The data cover 8 point defects in crystals that contain magnesium. Their distance to the site's neighbours and change in volume per atom were computed in UPET at the PET-OMat-S level.

```
crystal,crystal structure,defect,mean distance to neighbours (Å),change in volume (%)
MgZnCd2S2O2,Amm2,"N-doped, cell of 32 atoms",1.9640,-2.9
MgZnSe2,P6_3mc,25% Cu,2.4645,-1.4
Mg4Te3Se,P-4m2,"P-doped, cell of 32 atoms",2.4915,-0.3
Mg2SeS,F-43m,"P-doped, cell of 32 atoms",2.4777,1.0
MgAg,P4/mmm,"Au-doped, +1.5% biaxial strain in the (001) plane, cell of 32 atoms",3.0828,-0.2
MgCd3Te4,R3m,"Ga-doped, cell of 32 atoms",2.7529,-0.5
Mg2ZnCdTe4,P3m1,"In-doped, cell of 32 atoms",2.9472,2.0
MgTe,R3m,"Ca-doped, cell of 42 atoms",3.0330,1.3
```

In-doped Mg2ZnCdTe4 has the largest change in volume per atom, with 2.0 %. N-doped MgZnCd2S2O2 has the smallest, with −2.9 %. Crystals with a larger distance to the site's neighbours mostly have a larger change in volume per atom as well. This is a tendency, and exceptions occur. Au-doped MgAg and In-doped Mg2ZnCdTe4 form an exception. The distance to the site's neighbours of Au-doped MgAg is 3.0828 Å, against 2.9472 Å for In-doped Mg2ZnCdTe4. The change in volume per atom of Au-doped MgAg is −0.2 %, which is smaller than the 2.0 % of In-doped Mg2ZnCdTe4. For the 4 crystals that contain tellurium, the change in volume per atom averages 0.6 %. For all others it averages −0.9 %.